Calculated density and volume per atom in crystals of three elements

Calculated density and volume per atom are given here for 8 crystals of three elements. The method is PBE, and the program is VASP. No calculation enters the mean atomic mass. It is fixed by the composition.

| crystal | structure | mean atomic mass (u) | density (g/cm³) | volume per atom (Å³) |
|---|---|---|---|---|
| AlSi2B | P-6m2 | 23.49 | 2.9 | 13.48 |
| GaAl3N4 | I4/mmm | 25.84 | 4.9 | 8.77 |
| Na4CoSi | F-43m | 29.83 | 2.2 | 22.26 |
| Mg2ZnS3 | P-4m2 | 35.03 | 2.6 | 22.07 |
| GaAl3As4 | Cm | 56.29 | 3.9 | 23.67 |
| IrRuSi3 | P6mm | 75.51 | 6.8 | 18.34 |
| ScSnSe3 | cubic perovskite | 80.12 | 4.8 | 27.59 |
| RbGa3Te2 | P4/mmm | 91.64 | 4.1 | 36.73 |

Crystals with a higher mean atomic mass mostly have a larger volume per atom as well. The rule has exceptions. One exception is IrRuSi3. Its mean atomic mass of 75.51 u exceeds the 29.83 u of Na4CoSi. Its volume per atom, 18.34 Å³, is nevertheless smaller than the 22.26 Å³ of Na4CoSi.

Averaged over the 3 crystals that contain aluminium, the volume per atom is 15.31 Å³. Averaged over the others, it is 25.40 Å³. Of the crystals in the table, RbGa3Te2 has the largest volume per atom, at 36.73 Å³. The smallest volume per atom belongs to GaAl3N4, at 8.77 Å³.